The table below lists the density and minimum direct gap of 10 crystals of space group P2_1/c, calculated with LDA in VASP 6.6.1. The mean atomic mass needs no calculation of this kind, since it is fixed by the formula of each crystal.

| crystal | mean atomic mass (u) | density (g/cm³) | minimum direct gap (eV) |
|---|---|---|---|
| SiSe2O6 | 31.34 | 4.2 | 4.241 |
| SnAs2O7 | 38.05 | 4.9 | 2.162 |
| ZrS2 | 51.78 | 4.4 | 0.754 |
| ZnSnN2 | 53.03 | 6.4 | 0.206 |
| WO3 | 57.96 | 7.4 | 1.581 |
| LaTaO4 | 63.98 | 8.1 | 3.500 |
| SrLa2HfO6 | 63.99 | 7.3 | 4.514 |
| BaLa2HfO6 | 68.96 | 7.3 | 3.745 |
| HfS2 | 80.87 | 7.1 | 0.994 |
| HfSe2 | 112.14 | 8.6 | 0.706 |

No consistent pattern links the minimum direct gap to the mean atomic mass among these crystals.